# Films with (110) faces: density of states near the Fermi level and work function

What follows is a table of 10 films with (110) faces. The density of states near the Fermi level and work function given for each were calculated in GPAW with r2SCAN. Before these calculations were made, the structures were relaxed with PBEsol, a different method.

| crystal | crystal structure | film | DOS within 0.2 eV of the Fermi level (states/eV per atom) | work function (eV) |
|---|---|---|---|---|
| Au(110) | bcc | 6.9 Å | 0.27 | 5.2 |
| AlCu(110) | P4/mmm | 6.0 Å | 0.33 | 4.6 |
| MgAg(110) | CsCl type | 13.9 Å | 0.34 | 4.1 |
| Li2GaIr(110) | F-43m | 4.2 Å | 0.38 | 3.5 |
| WSi2(110) | I4/mmm | 13.6 Å | 0.39 | 4.2 |
| In4Cu(110) | Ccce | 8.2 Å | 0.44 | 4.0 |
| CuTe(110) | rock salt | 9.5 Å | 0.45 | 4.7 |
| TiCoCu2(110) | P4mm | 8.6 Å | 0.47 | 4.6 |
| W(110) | – | 9 Å, W at the surface | 0.67 | 4.9 |
| BaHg(110) | CsCl type | 14.4 Å | 0.76 | 2.5 |

For the crystals at hand, the work function does not follow the density of states near the Fermi level in any recognisable way. Of all the crystals in the table, Au(110) has the largest work function, 5.2 eV, and BaHg(110) the smallest, 2.5 eV.